# Crystals of space group I4/m: volume per atom and elastic constant C13

The table below lists volume per atom and elastic constant C13 for 17 crystals of space group I4/m, calculated with PET-OMAD-S in UPET 0.3.1.

| crystal | volume per atom (Å³) | C13 (GPa) |
|---|---|---|
| ZrTi4N5 | 9.846 | 103.7 |
| Ni4Mo | 11.245 | 193.1 |
| Nb4CN4 | 11.269 | 145.4 |
| Ni4W | 11.284 | 201.8 |
| Nb4C5 | 11.771 | 88.8 |
| YIn4N5 | 12.944 | 103.3 |
| Ba2CaMoO6 | 14.531 | 71.8 |
| Ba2CaWO6 | 14.628 | 70.9 |
| Ti5S4 | 15.927 | 50.8 |
| AgW4 | 15.950 | 224.3 |
| ScAg4 | 17.148 | 96.7 |
| Sr2MgWS6 | 21.418 | 51.8 |
| Mg4Sc | 22.624 | 31.8 |
| Ba2CaReS6 | 23.891 | 51.9 |
| Sr2MgWSe6 | 24.623 | 45.0 |
| B2Te5 | 25.446 | 15.5 |
| Cs5Br4Cl | 45.320 | 4.6 |

The table shows a tendency for volume per atom to be smaller where elastic constant C13 is higher. AgW4 and Nb4C5 do not fit this pattern. Elastic constant C13 is higher for AgW4 (224.3 GPa against 88.8 GPa), while its volume per atom is larger (15.950 Å³ against 11.771 Å³).

Ni4W and ZrTi4N5 also break the tendency. Ni4W has the higher elastic constant C13 of the two, 201.8 GPa against 103.7 GPa, but its volume per atom of 11.284 Å³ is larger than the 9.846 Å³ of ZrTi4N5. The largest volume per atom in the table belongs to Cs5Br4Cl at 45.320 Å³, the smallest to ZrTi4N5 at 9.846 Å³. Averaged over the 3 crystals that contain nitrogen, volume per atom is 11.353 Å³. Over the other crystals it is 19.700 Å³.